We calculated distance to the site's neighbours and change in volume per atom for 11 point defects in crystals that contain nitrogen with MACE-MPA-0. MACE was used for all runs. The results are listed below.

| crystal | crystal structure | defect | mean distance to neighbours (Å) | change in volume (%) |
|---|---|---|---|---|
| TaNbAl2N4O2 | P1 | C-doped, cell of 30 atoms | 1.9930 | 0.315 |
| Nb2N | P-31m | 11.1% B | 2.2406 | 0.867 |
| Ge2SiN4 | spinel | In-doped, cell of 56 atoms | 2.0994 | 2.559 |
| TaNb5N6 | Pmm2 | 20% Hf | 2.2399 | 1.232 |
| Hf3AlN | Cmcm | C-doped, cell of 30 atoms | 2.2619 | 0.503 |
| Al3GaIn2N6 | Cm | 11.1% Hg | 2.2756 | 2.558 |
| InN | wurtzite | S-doped, cell of 36 atoms | 2.5511 | 3.145 |
| AlGa3P2N2 | P3m1 | C-doped, cell of 32 atoms | 2.0333 | 0.038 |
| Ga2PN | P3m1 | 25% S, −2% biaxial strain in the (0001) plane | 2.3872 | 2.752 |
| GaN | wurtzite | 5.56% Zn | 2.0393 | 0.415 |
| HfTiN2 | P3m1 | 16.7% O | 2.2812 | 0.523 |

In most cases, the crystal with the larger change in volume per atom also has the larger distance to the site's neighbours. Compare In-doped Ge2SiN4 with HfTiN2 with 16.7% O. The change in volume per atom is 2.559 % for In-doped Ge2SiN4 and 0.523 % for HfTiN2 with 16.7% O. The distance to the site's neighbours is 2.0994 Å for In-doped Ge2SiN4 and 2.2812 Å for HfTiN2 with 16.7% O, so In-doped Ge2SiN4 has the smaller distance to the site's neighbours despite its larger change in volume per atom. S-doped InN and C-doped TaNbAl2N4O2 mark the two ends of the distance to the site's neighbours range. The value is 2.5511 Å for S-doped InN and 1.9930 Å for C-doped TaNbAl2N4O2.